Point defects in crystals that contain nitrogen: maximum gap near the Fermi level and change in volume per atom

We report calculated maximum gap near the Fermi level and change in volume per atom for 16 point defects in crystals that contain nitrogen. Calculations used r2SCAN in VASP 6.6.1.

| crystal | crystal structure | defect | max. gap near the Fermi level (eV) | change in volume (%) |
|---|---|---|---|---|
| YSc2N3 | P2/m | O-doped, cell of 24 atoms | 0.47 | -0.44 |
| Sc5GaN6 | P-3m1 | Hf-doped, cell of 48 atoms | 0.59 | -0.09 |
| SiGe4SnN8 | C2/m | 6.25% C | 0.76 | 0.96 |
| AlGa2N3 | Immm | 16.7% C | 0.77 | 2.31 |
| SrMg2N2 | P4mm | 8.33% Cu | 0.92 | -0.67 |
| Ge2SiN4 | I-42d | V-doped, cell of 28 atoms | 1.26 | 2.23 |
| Si2SnN4 | P2_1/m | Sb-doped, cell of 28 atoms | 1.52 | 4.38 |
| Hf3N4 | I-43d | F-doped, cell of 28 atoms | 1.57 | 1.85 |
| Ga5InN6 | R3 | 10% Zn | 1.59 | 0.30 |
| Si3Ge3N8 | Imm2 | B-doped, cell of 28 atoms | 1.95 | -1.15 |
| Ge3N4 | I-43d | Hf-doped, cell of 28 atoms | 2.15 | 2.60 |
| Sc2AlIn3N6 | Pm | Ga-doped, cell of 24 atoms | 2.37 | -0.50 |
| Mg3MoN4 | Pmn2_1 | As-doped, cell of 32 atoms | 2.40 | 4.77 |
| Ba2H3NO6 | P-62m | Sr-doped, cell of 24 atoms | 2.96 | -3.77 |
| ScAl5N6 | C2/m | S-doped, cell of 36 atoms | 3.15 | 4.26 |
| MgCN2 | P6_3/mmc | 12.5% B | 3.80 | 0.29 |

Among the listed crystals, change in volume per atom is largest for As-doped Mg3MoN4 (4.77 %) and smallest for Sr-doped Ba2H3NO6 (-3.77 %). Within this table, change in volume per atom does not follow maximum gap near the Fermi level in any evident way. Ga-doped Sc2AlIn3N6 and As-doped Mg3MoN4 have nearly equal maximum gap near the Fermi level (2.37 eV and 2.40 eV) but clearly different change in volume per atom (-0.50 % and 4.77 %).